# Formation energy and band gap of crystals of 5 elements

Calculated values of the formation energy and band gap for 18 crystals of 5 elements are collected in the table. The calculations used PBE in GPAW. Unlike the other columns, the mean atomic mass is not calculated but taken from the formula.

| crystal | structure | formation energy (eV/atom) | mean atomic mass (u) | band gap (eV) |
|---|---|---|---|---|
| YScAlInO6 | R3 | −2.816 | 37.17 | 3.752 |
| YTaSiGeO8 | I-4m2 | −2.606 | 41.55 | 3.361 |
| MgZnGaCuS4 | I-4 | −0.847 | 43.90 | 1.307 |
| Zr5TiV2C4N4 | P2/m | −1.186 | 44.37 | 0.000 |
| Zn2Cd2GeSnO8 | Pmm2 | −1.363 | 48.21 | 0.522 |
| NaSrLaWO6 | F-43m | −2.545 | 52.94 | 2.527 |
| Y4NbBi2SbO14 | C2/m | −2.566 | 55.10 | 2.114 |
| HfNbCo4Mo2Si4 | Pm | −0.649 | 67.61 | 0.000 |
| ZrHf2TiC2N2 | P3m1 | −1.153 | 68.51 | 0.000 |
| Zn6Cd2Te2SeS5 | Cmm2 | −0.644 | 69.47 | 0.840 |
| SrLaTlWO6 | F-43m | −2.408 | 71.07 | 2.259 |
| NbVW2Si4Ge4 | Pmmm | −0.217 | 76.20 | 0.000 |
| Ni2PtRuSi2Ge2 | Pm | −0.424 | 76.87 | 0.000 |
| Al2GaInSb2As2 | Cc | −0.247 | 78.98 | 0.162 |
| Al2Ga2In4Sb3As5 | Cm | −0.230 | 87.04 | 0.000 |
| AlGaIn2Sb3As | Cm | −0.149 | 95.82 | 0.000 |
| Cs2CdPbBr5Cl | P4/mmm | −1.388 | 102.04 | 1.417 |
| MnFeNi2PdPt3 | Amm2 | −0.219 | 114.98 | 0.000 |

On the whole, the formation energy is lower where the band gap is larger. Al2GaInSb2As2 goes against this tendency. Its band gap is larger than that of Zr5TiV2C4N4 (0.162 eV against 0.000 eV), yet its formation energy, −0.247 eV/atom, is higher than the −1.186 eV/atom of Zr5TiV2C4N4.

With PBE, calculated band gaps usually come out smaller than the measured values.